**Table of mean nearest-neighbour distance and surface energy for films that contain platinum**

For 17 films that contain platinum the calculated mean nearest-neighbour distance and surface energy are given below. The calculations used PET-MAD-S 1.6 and were run in UPET 0.3.1.

```
crystal            crystal structure    film  mean nearest-neighbour distance (Å)  surface energy (J/m²)
CuPt2W(110)                   P4/mmm   3.9 Å                               2.5953                   2.49
Al3Pt2(10-10)                  P-3m1  10.9 Å                               2.4792                   2.05
Cu2Pt(100)                      C2/m  15.8 Å                               2.5505                   2.03
Pt2SiGe(010)                  Pmc2_1  12.1 Å                               2.4045                   1.77
PdPtSiGe(010)                 Pmc2_1  12.2 Å                               2.4442                   1.59
PdPtGe2(010)                  Pmn2_1   5.7 Å                               2.4771                   1.38
Ag2Pt3(001)                     C2/m   4.5 Å                               2.7239                   1.34
Ga3Pt2(0001)                   P-3m1  15.7 Å                               2.5516                   1.25
Li2Ga4PtRh(10-10)               R-3m   6.3 Å                               2.5455                   1.16
PtSbAs(001)                    P2_13  12.4 Å                               2.5335                   1.02
ZnPtSn2(11-20)                 P-3m1   4.4 Å                               2.6013                   0.82
GaPt2Sb(100)                  Pmn2_1   3.8 Å                               2.4982                   0.82
BaPtSb(11-20)                  P-6m2   4.6 Å                               2.8055                   0.68
Pt2Bi3Sb(0001)                   R-3   7.9 Å                               2.8517                   0.61
PtSn4(001)                      Ccce  12.8 Å                               2.6967                   0.60
PtPb4(101)                    P4/nbm   4.4 Å                               2.7941                   0.41
PdPtTe4(001)                  P2_1/c  13.3 Å                               2.7257                   0.17
```

Pt2Bi3Sb(0001) has the largest mean nearest-neighbour distance here, at 2.8517 Å, and Pt2SiGe(010) the smallest, at 2.4045 Å. Crystals with a larger mean nearest-neighbour distance tend to have a lower surface energy, though not in every case. The tendency does not hold for CuPt2W(110) and PdPtGe2(010). Although CuPt2W(110) has the larger mean nearest-neighbour distance, 2.5953 Å compared with 2.4771 Å, its surface energy of 2.49 J/m² is higher than the 1.38 J/m² of PdPtGe2(010). CuPt2W(110) and ZnPtSn2(11-20) are almost equal in mean nearest-neighbour distance, at 2.5953 Å and 2.6013 Å, but clearly apart in surface energy, at 2.49 J/m² and 0.82 J/m².